We calculated the effective electron mass and band gap of 6 crystals of four elements. The method was OFR2, and the program was VASP 6.6.1. The atomic positions and cells had been relaxed with HSE06+D3 before these runs. Unlike the other columns, the mean atomic mass follows directly from the formula.

| crystal | structure | electron mass (mₑ) | band gap (eV) | mean atomic mass (u) |
|---|---|---|---|---|
| In4Sb4SeS3 | Cm | 0.379 | 1.0 | 93.46 |
| In4Sb4Se3S | Cm | 0.398 | 1.0 | 101.27 |
| H4CN2O | Pnma | 0.962 | 5.3 | 7.51 |
| TeH4CN2 | Pnma | 1.234 | 2.8 | 21.46 |
| H4CSN2 | Pnma | 1.462 | 3.5 | 9.51 |
| H4SeCN2 | Pnma | 1.499 | 3.2 | 15.38 |

In most cases, a crystal with a larger band gap has a lower mean atomic mass. This is a tendency, not a law.